### Results for crystals that contain titanium: net spin moment per atom and density of states near the Fermi level

Each row of the table is one of 11 crystals that contain titanium. The columns hold net spin moment per atom and density of states near the Fermi level, and these were computed in GPAW 26.7.0 with LDA. The atomic positions and cell shapes had already been relaxed with r2SCAN. The present calculations start from those structures.

```
crystal            net moment per atom (μB)  DOS within 0.2 eV of the Fermi level (states/eV per atom)
TiMn2Ga5 (I4/mmm)                      0.61                                                       0.43
Ti4CrN5 (I4/m)                         0.17                                                       0.54
Cs2TiPCl (P-6m2)                       0.35                                                       0.61
HfTiCl6 (Fm-3m)                        0.24                                                       0.66
HfTiBr6 (Fm-3m)                        0.24                                                       0.67
HfTiF6 (Fm-3m)                         0.25                                                       0.70
TiNbO4 (I-4m2)                         0.09                                                       0.74
TiTaO4 (I-4m2)                         0.12                                                       0.74
TiAl3Co3W (R-3m)                       0.10                                                       0.80
TiAlCu2 (P4/mmm)                       0.00                                                       0.83
TiAlAg2 (P4/mmm)                       0.00                                                       0.95
```

Averaged over the 3 crystals that contain aluminium, the net spin moment per atom is 0.03 μB. Averaged over all other crystals, it is 0.26 μB. The net spin moment per atom and the density of states near the Fermi level tend to move in opposite directions. A crystal with a larger net spin moment per atom usually has a lower density of states near the Fermi level. HfTiF6 and Ti4CrN5 go against this tendency. HfTiF6 has the larger net spin moment per atom of the two (0.25 μB and 0.17 μB), but its density of states near the Fermi level of 0.70 states/eV per atom is higher than that of Ti4CrN5, which is 0.54 states/eV per atom.